# Results for crystals of space group Cm: Poisson's ratio, transverse speed of sound and volume per atom

The following table gives the Poisson's ratio, transverse speed of sound and volume per atom of 18 crystals of space group Cm. Every value in it was calculated with PET-MAD-S 1.6 in UPET.

| crystal | Poisson's ratio | transverse speed of sound (km/s) | volume per atom (Å³) |
|---|---|---|---|
| TaNbW2S5O3 | 0.316 | 3.1 | 16.0 |
| Mg4TeS3 | 0.341 | 2.6 | 25.2 |
| Ti2RuWO8 | 0.327 | 3.3 | 12.1 |
| Zn4HgSe2S3 | 0.315 | 2.2 | 22.0 |
| Sn8Pb2Te5Se5 | 0.256 | 1.7 | 30.8 |
| ScGa2N3 | 0.309 | 3.8 | 12.4 |
| Ga2B3N5 | 0.214 | 6.3 | 7.8 |
| TaNb2P3 | 0.230 | 3.8 | 15.9 |
| Al2GaSb2As | 0.257 | 2.7 | 27.0 |
| Ga5AsP2N2 | 0.245 | 3.5 | 16.6 |
| Zn3CdSeS3 | 0.327 | 2.4 | 21.8 |
| Ge3TeSeS | 0.221 | 1.9 | 24.6 |
| RbKCu6S4 | 0.297 | 2.1 | 18.3 |
| Ta5NbN6 | 0.243 | 3.6 | 11.5 |
| GaIn2AsP2 | 0.273 | 2.7 | 24.6 |
| Ge5Te4S | 0.212 | 1.9 | 26.7 |
| Al3In2Sb2As3 | 0.282 | 2.5 | 27.6 |
| Ga4InP5 | 0.249 | 3.2 | 21.2 |

Where the transverse speed of sound is higher, the volume per atom is mostly smaller. Compare Al2GaSb2As and RbKCu6S4. The transverse speed of sound is 2.7 km/s for Al2GaSb2As and 2.1 km/s for RbKCu6S4, the volume per atom 27.0 Å³ and 18.3 Å³. Here the crystal with the higher transverse speed of sound has the larger volume per atom, contrary to the trend.